## Crystals of two elements compared by degree of spin polarisation near the Fermi level, mean nearest-neighbour distance and maximum atomic spin moment

Each row of the table is one of 12 crystals of two elements, and the columns give the degree of spin polarisation near the Fermi level, mean nearest-neighbour distance and maximum atomic spin moment. These values were obtained by calculation with PBEsol in the unnamed code.

| crystal | structure | degree of spin polarisation (%) | mean nearest-neighbour distance (Å) | max. spin moment of an atom (μB) |
|---|---|---|---|---|
| NbCo | CsCl type | 13.3 | 2.64 | 1.4 |
| CoRu | Pm | 9.3 | 2.52 | 1.4 |
| GdFe5 | P6/mmm | 3.2 | 2.48 | 6.8 |
| CrNi3 | R-3m | 17.7 | 2.45 | 0.3 |
| Mn3As2 | C2/m | 12.9 | 2.41 | 2.8 |
| VSe2 | rutile | 16.2 | 2.40 | 0.2 |
| CrFe2 | P-3m1 | 15.9 | 2.40 | 2.0 |
| Fe3Ge2 | P-6m2 | 24.0 | 2.34 | 2.0 |
| Co3As | Pm-3n | 74.7 | 2.31 | 1.4 |
| MnP | Pnma | 20.3 | 2.24 | 1.2 |
| CrB2 | P6/mmm | 57.5 | 1.89 | 0.6 |
| Fe2N3 | P-3m1 | 39.3 | 1.70 | 2.0 |

A crystal with a higher degree of spin polarisation near the Fermi level will, more often than not, have a smaller mean nearest-neighbour distance. NbCo and GdFe5 run against this tendency. NbCo has the higher degree of spin polarisation near the Fermi level of the two (13.3 % and 3.2 %), while its mean nearest-neighbour distance is larger (2.64 Å and 2.48 Å). For degree of spin polarisation near the Fermi level, the table runs from 3.2 % for GdFe5 up to 74.7 % for Co3As.